GPAW 26.7.0 calculations with PBE gave the formation energies of the 8 crystals that contain tantalum set out in the table. The mean atomic mass is not a calculated result. It follows directly from the formula.

| crystal | formation energy (eV/atom) | mean atomic mass (u) |
|---|---|---|
| ScTaIr6B (F-43m) | −0.69 | 154.45 |
| TaZn2 (P6_3/mmc) | −0.09 | 103.90 |
| TaAsP (Pmmn) | −0.37 | 95.62 |
| TaNbCS (Imm2) | −0.70 | 79.48 |
| TaNbN2 (Pmmn) | −0.94 | 75.47 |
| ZrTa2MoSi8 (C222) | −0.44 | 64.48 |
| Ta2O5 (Pmmn) | −2.81 | 63.13 |
| LiTaO3 (R3c) | −2.69 | 47.18 |

For formation energy, the extremes are TaZn2 at −0.09 eV/atom and Ta2O5 at −2.81 eV/atom, the former being the highest and the latter the lowest in the set. On the whole, crystals with a higher mean atomic mass also have a higher formation energy. The tendency is not without exceptions. Compare ScTaIr6B and TaAsP. Although ScTaIr6B has the higher mean atomic mass (154.45 u, with 95.62 u for TaAsP), its formation energy is lower, at −0.69 eV/atom against −0.37 eV/atom.